# Summary of maximum gap near the Fermi level, change in volume per atom and maximum atomic spin moment for point defects in crystals that contain magnesium

The following table gives maximum gap near the Fermi level, change in volume per atom and maximum atomic spin moment for 6 point defects in crystals that contain magnesium. These are calculated values, obtained with the unnamed plane-wave code at the HSE06 level.

| crystal | crystal structure | defect | max. gap near the Fermi level (eV) | change in volume (%) | max. spin moment of an atom (μB) |
|---|---|---|---|---|---|
| Mg2C | antifluorite | Co-doped, cell of 48 atoms | 1.215 | -0.695 | 2.48 |
| MgSiO3 | C2/c | B-doped, cell of 40 atoms | 4.289 | -2.185 | 0.68 |
| Mg2Zn2HgSe5 | I-4m2 | P-doped, cell of 50 atoms | 1.740 | -0.037 | 0.36 |
| Mg2CdSeS2 | Cmc2_1 | Au-doped, cell of 36 atoms | 1.750 | 0.063 | 0.27 |
| La2MgGeO6 | R-3 | Bi-doped, cell of 70 atoms | 2.616 | 3.016 | 0.20 |
| Mg2PN3 | Cmc2_1 | Sb-doped, cell of 48 atoms | 1.455 | 2.722 | 0.18 |

On the whole, crystals with a larger change in volume per atom have a smaller maximum atomic spin moment. Co-doped Mg2C and B-doped MgSiO3 are an exception: the change in volume per atom of Co-doped Mg2C is larger (-0.695 % against -2.185 %), but its maximum atomic spin moment of 2.48 μB is larger than that of B-doped MgSiO3 (0.68 μB).